We begin with a table of 6 crystals that contain oxygen. It shows the density, minimum direct gap and width of the top valence band of each crystal, calculated in the unnamed code with LDA.

```
crystal         structure  density (g/cm³)  minimum direct gap (eV)  top valence band width (eV)
TiO2              anatase              4.0                      2.4                          0.9
Al2O3            corundum              4.1                      6.4                          0.7
SrTiO3   cubic perovskite              5.3                      2.2                          1.1
BaTiO3   cubic perovskite              6.4                      1.9                          1.0
KTaO3    cubic perovskite              7.2                      2.7                          1.1
HfO2             fluorite             11.2                      3.7                          1.9
```

Among these crystals, the density is highest for HfO2 and lowest for TiO2, with values of 11.2 g/cm³ and 4.0 g/cm³ respectively. When we compare width of the top valence band and density, we find that the two tend to rise together: a larger width of the top valence band mostly goes with a higher density. Not every crystal fits this picture. For TiO2 the width of the top valence band is 0.9 eV, which is larger than the 0.7 eV of Al2O3, but for Al2O3 the density is 4.1 g/cm³, and that of TiO2, 4.0 g/cm³, is lower. If we separate the 3 crystals that contain titanium from the rest, we find an average density of 5.2 g/cm³ for this group and 7.5 g/cm³ for the remaining crystals.